### Calculated Young's modulus, lattice parameter a and transverse speed of sound of crystals of space group Pm-3m that contain oxygen

The table below holds 9 crystals of space group Pm-3m that contain oxygen. Its columns give the Young's modulus, lattice parameter a and transverse speed of sound. The values come from calculations with PBE in the unnamed plane-wave code. Mean atomic mass needs no calculation of the crystal. The formula fixes it.

| crystal | mean atomic mass (u) | Young's modulus (GPa) | a (Å) | transverse speed of sound (km/s) |
|---|---|---|---|---|
| Zn3CdO4 | 46.6 | 143 | 4.47 | 2.774 |
| ZnCd3O4 | 58.3 | 125 | 4.68 | 2.481 |
| SrCd3O4 | 61.1 | 132 | 4.88 | 2.701 |
| Ba3SrO4 | 70.5 | 98 | 5.49 | 2.615 |
| Eu3CoO4 | 72.4 | 143 | 4.91 | 2.626 |
| SrEu3O4 | 75.9 | 151 | 5.10 | 2.845 |
| Ba3EuO4 | 78.5 | 100 | 5.47 | 2.484 |
| Eu3CdO4 | 79.0 | 125 | 5.04 | 2.440 |
| BaEu3O4 | 82.2 | 130 | 5.21 | 2.605 |

The range of the transverse speed of sound runs from 2.440 km/s for Eu3CdO4 to 2.845 km/s for SrEu3O4. Crystals with a higher transverse speed of sound mostly have a higher Young's modulus as well. This is a tendency, not a strict rule. Compare Ba3SrO4 with ZnCd3O4. The transverse speed of sound of Ba3SrO4 is higher, 2.615 km/s against 2.481 km/s. But the Young's modulus of Ba3SrO4 is lower, 98 GPa against 125 GPa. The transverse speed of sound of Ba3SrO4 is 2.615 km/s, and that of BaEu3O4 is 2.605 km/s. These are close. The Young's modulus is not: 98 GPa for Ba3SrO4, 130 GPa for BaEu3O4.